Minimum direct gap, electron affinity and mean nearest-neighbour distance in films with (11-20) faces

Here we look at 11 films with (11-20) faces. The table shows their minimum direct gap, electron affinity and mean nearest-neighbour distance. We calculated these values with PBE, using VASP 6.6.1.

```
crystal             crystal structure                    film  minimum direct gap (eV)  electron affinity (eV)  mean nearest-neighbour distance (Å)
ScAlO3(11-20)                     R3c                  10.2 Å                      3.9                    2.80                               1.9033
LiTaO3(11-20)                     R3c                  10.4 Å                      3.5                    3.19                               1.9059
Zn5Te3Se2(11-20)                  R3m                   6.4 Å                      1.8                    3.66                               2.5324
Al3In2SbAs4(11-20)                R3m                   8.5 Å                      1.2                    3.95                               2.5252
CuAgBr2(11-20)                   P3m1                   8.3 Å                      1.3                    3.99                               2.4626
Al3GaSb4(11-20)                   R3m                   8.8 Å                      1.2                    4.03                               2.6827
GaAlSb2(11-20)                    R3m                  11.0 Å                      0.6                    4.07                               2.6799
Cd2Si2BiAs3(11-20)                  –  8 Å, Bi at the surface                      0.4                    4.15                               2.4602
InCuTe2(11-20)                   P3m1                   6.6 Å                      0.5                    4.32                               2.6157
HgCdSe2(11-20)                   P3m1                   6.6 Å                      1.3                    4.38                               2.6383
Al3GaSb2P2(11-20)                 R3m                   6.2 Å                      0.2                    4.88                               2.4830
```

A pattern appears when we sort by minimum direct gap. As the minimum direct gap becomes larger, the electron affinity mostly becomes smaller. Some crystals may break the pattern. Be careful with this trend. For HgCdSe2(11-20), the minimum direct gap is 1.3 eV and the electron affinity is 4.38 eV. For GaAlSb2(11-20), the minimum direct gap is 0.6 eV and the electron affinity is 4.07 eV. Here the larger minimum direct gap comes with an electron affinity that is larger. Let us start with the electron affinity. Al3GaSb2P2(11-20) has the largest electron affinity in the table, at 4.88 eV. ScAlO3(11-20) has the smallest, at 2.80 eV.